### Formation energy, minimum direct gap and lattice parameter a of crystals of space group R-3m that contain bismuth

We calculate the formation energy, minimum direct gap and lattice parameter a of 6 crystals of space group R-3m that contain bismuth with optB88-vdW, using CP2K, and collect the results in the table below.

| crystal | formation energy (eV/atom) | minimum direct gap (eV) | a (Å) |
|---|---|---|---|
| B6Bi | 0.20 | 1.25 | 6.61 |
| Bi4Te5Se | -0.26 | 0.28 | 4.45 |
| Bi2Te2Se | -0.34 | 0.20 | 4.40 |
| CsBiS2 | -0.94 | 1.54 | 4.25 |
| KBiS2 | -1.01 | 1.72 | 4.18 |
| RbBiS2 | -0.99 | 1.69 | 4.22 |

The formation energy ranges from -1.01 eV/atom for KBiS2 to 0.20 eV/atom for B6Bi. Without a single exception, the crystals stand in the same sequence by formation energy and by lattice parameter a. For the 3 crystals that contain sulfur, we find a mean formation energy of -0.98 eV/atom. The remaining crystals average -0.13 eV/atom. In the series KBiS2 -1.01 eV/atom, RbBiS2 -0.99 eV/atom, CsBiS2 -0.94 eV/atom, where only one element moves down its group, the formation energy rises at every step.